**Calculated electron affinity and band gap of films that contain aluminium**

The following table covers 9 films that contain aluminium. The electron affinity and band gap given there were calculated in GPAW 26.7.0 with PBEsol. The structures were not relaxed in these calculations but had been relaxed with PBE before.

| crystal | crystal structure | film | electron affinity (eV) | band gap (eV) |
|---|---|---|---|---|
| AlGa2As2P(010) | Imm2 | 6.0 Å | 4.95 | 0.286 |
| GaAlSb2(11-20) | P3m1 | 6.6 Å | 4.56 | 0.472 |
| Al3SbAs2(11-20) | P3m1 | 8.3 Å | 4.25 | 0.893 |
| Al5Ga3In2N10(11-20) | – | 8 Å, In at the surface | 4.01 | 1.254 |
| Al2Ga2AsN3(010) | Cm | 6.8 Å | 3.86 | 1.338 |
| Al2GaInP4(010) | Cm | 4.0 Å | 3.64 | 2.096 |
| Al3Ga2As3P2(100) | Imm2 | 4.0 Å | 3.59 | 1.955 |
| AlN(10-10) | wurtzite | 16.3 Å | 2.97 | 2.740 |
| AlBiO3(11-20) | R3c | 8.1 Å | 2.47 | 2.773 |

The electron affinity and the band gap tend to move in opposite directions: crystals with a larger electron affinity mostly show a smaller band gap. For Al2GaInP4(010) and Al3Ga2As3P2(100) the tendency is reversed. The electron affinity is 3.64 eV for Al2GaInP4(010) and 3.59 eV for Al3Ga2As3P2(100), while the band gap is 2.096 eV and 1.955 eV, so that the band gap of Al2GaInP4(010) is larger despite its larger electron affinity. Of the crystals in the table, AlGa2As2P(010) has the largest electron affinity, at 4.95 eV, and AlBiO3(11-20) has the smallest electron affinity, at 2.47 eV.